**Computed surface energy and mean nearest-neighbour distance for films that contain germanium**

Using SevenNet-l3i5 in SevenNet, we calculated the surface energy and mean nearest-neighbour distance of 12 films that contain germanium, and the results are listed below.

```
crystal          crystal structure    film  surface energy (J/m²)  mean nearest-neighbour distance (Å)
Sc2GeTe3Se(100)               Imm2   5.8 Å                  0.135                                 2.68
Pt2SiGe(100)                  Pmma   4.9 Å                  0.662                                 2.53
CoPdGe2(100)                  P2_1  14.3 Å                  0.819                                 2.38
TiGeO4(010)                   Cmmm  16.3 Å                  0.852                                 1.90
ZrGeO4(001)                 I4_1/a   7.9 Å                  0.886                                 1.85
TaGe2(0001)                 P6_222  17.9 Å                  1.307                                 2.69
Co3Ge2(11-20)                P-6m2   3.9 Å                  1.356                                 2.40
TiPtGe(110)           half-Heusler  10.6 Å                  1.400                                 2.55
HfTiSi3Ge(100)                  C2   4.3 Å                  1.483                                 2.53
ThMn2Ge2(100)               I4/mmm   4.0 Å                  1.595                                 2.58
W3Si5Ge(010)                  Fmm2   6.9 Å                  1.733                                 2.53
CoNiSiGe(010)               Pmc2_1  17.2 Å                  1.762                                 2.30
```

Of all entries, TaGe2(0001) has the largest mean nearest-neighbour distance at 2.69 Å, and ZrGeO4(001) has the smallest mean nearest-neighbour distance at 1.85 Å. Knowing the surface energy of a crystal in this set tells you little about its mean nearest-neighbour distance.